## Crystals of space group P-6m2 that contain carbon: density, formation energy and mean nearest-neighbour distance

The table lists the density, formation energy and mean nearest-neighbour distance of 8 crystals of space group P-6m2 that contain carbon, calculated with PBEsol in VASP 6.6.1.

<table>
<tr><th>crystal</th><th>density (g/cm³)</th><th>formation energy (eV/atom)</th><th>mean nearest-neighbour distance (Å)</th></tr>
<tr><td>Zr3CN2</td><td>7.155</td><td>−1.5267</td><td>2.27</td></tr>
<tr><td>Hf3TiAl2C2</td><td>8.778</td><td>−0.7328</td><td>2.39</td></tr>
<tr><td>Ca2Sc2As2C</td><td>3.473</td><td>−0.5742</td><td>2.57</td></tr>
<tr><td>Sr2Sc2As2C</td><td>4.080</td><td>−0.4555</td><td>2.64</td></tr>
<tr><td>Ba2Sc2As2C</td><td>4.711</td><td>−0.3697</td><td>2.71</td></tr>
<tr><td>TaNb5C6</td><td>8.759</td><td>−0.2193</td><td>2.26</td></tr>
<tr><td>Mn4AlInC2</td><td>7.001</td><td>−0.1217</td><td>2.14</td></tr>
<tr><td>K6TeC</td><td>2.047</td><td>0.2975</td><td>3.17</td></tr>
</table>

The largest mean nearest-neighbour distance in the table belongs to K6TeC (3.17 Å), the smallest to Mn4AlInC2 (2.14 Å). Mean nearest-neighbour distance and density tend to move in opposite directions in this table. The tendency fails for Hf3TiAl2C2 and Mn4AlInC2. Although Hf3TiAl2C2 has the larger mean nearest-neighbour distance (2.39 Å against 2.14 Å), its density is higher (8.778 g/cm³ against 7.001 g/cm³). The trend fails for Ba2Sc2As2C and Ca2Sc2As2C as well: although Ba2Sc2As2C has the larger mean nearest-neighbour distance of the two (2.71 Å, compared with 2.57 Å for Ca2Sc2As2C), its density of 4.711 g/cm³ is higher than the 3.473 g/cm³ of Ca2Sc2As2C.